### Computed density and lattice parameter a for crystals with the hcp structure

Using SevenNet-l3i5 in SevenNet, we calculated the density and lattice parameter a of 12 crystals with the hcp structure, and the results are collected in the table below.

| crystal | density (g/cm³) | a (Å) |
|---|---|---|
| Fe | 9.02 | 2.47 |
| Ni | 9.01 | 2.48 |
| Mn | 8.48 | 2.50 |
| Ru | 12.04 | 2.73 |
| Nb | 8.13 | 2.85 |
| Ta | 15.92 | 2.86 |
| Ag | 9.92 | 2.94 |
| Cd | 8.10 | 3.04 |
| Li | 0.57 | 3.06 |
| Sn | 7.06 | 3.36 |
| K | 0.87 | 4.73 |
| Rb | 1.55 | 5.07 |

A larger lattice parameter a tends to go with a lower density in this table. The comparison of Ta with Ni goes against the trend. With 2.86 Å to 2.48 Å, Ta has the larger lattice parameter a, but with 15.92 g/cm³ to 9.01 g/cm³, its density is the higher of the two.

The same thing happens with Ag and Mn, whose lattice parameters a are 2.94 Å and 2.50 Å respectively. Despite the larger lattice parameter a, Ag ends up with a density of 9.92 g/cm³, which is higher than the 8.48 g/cm³ of Mn. With a lattice parameter a of 3.04 Å, Cd nearly matches Li at 3.06 Å, yet the two part company on density, with 8.10 g/cm³ and 0.57 g/cm³.